## Calculated minimum direct gap and ionisation energy of films that contain magnesium

Calculations with r2SCAN+rVV10 in VASP 6.6.1 gave the minimum direct gap and ionisation energy shown below for 7 films that contain magnesium. Before these calculations, all structures had been relaxed with PBE.

\begin{tabular}{lrrrr}
\hline
crystal & crystal structure & film & minimum direct gap (eV) & ionisation energy (eV) \\
\hline
MgO(001) & rock salt & 8.5 Å & 4.11 & 5.5 \\
MgTi2O5(001) & Cmcm & 15.2 Å & 2.99 & 6.4 \\
MgSiP2(010) & Pna2\_1 & 8.1 Å & 1.90 & 5.8 \\
MgZrN2(11-20) & R-3m & 9.7 Å & 1.81 & 4.1 \\
MgS(001) & rock salt & 7.8 Å & 3.86 & 5.9 \\
KMgSb(100) & P4/nmm & 19.4 Å & 1.44 & 3.8 \\
Mg2Sn(111) & antifluorite & 11.8 Å & 1.33 & 3.5 \\
\hline
\end{tabular}

Of all entries, MgTi2O5(001) has the highest ionisation energy (6.4 eV). The lowest belongs to Mg2Sn(111) (3.5 eV). As a rule, the ionisation energy is higher for the crystals whose minimum direct gap is larger. The tendency does not hold for MgO(001) and MgTi2O5(001). Although MgO(001) has the larger minimum direct gap, 4.11 eV against 2.99 eV, its ionisation energy of 5.5 eV is lower than the 6.4 eV of MgTi2O5(001).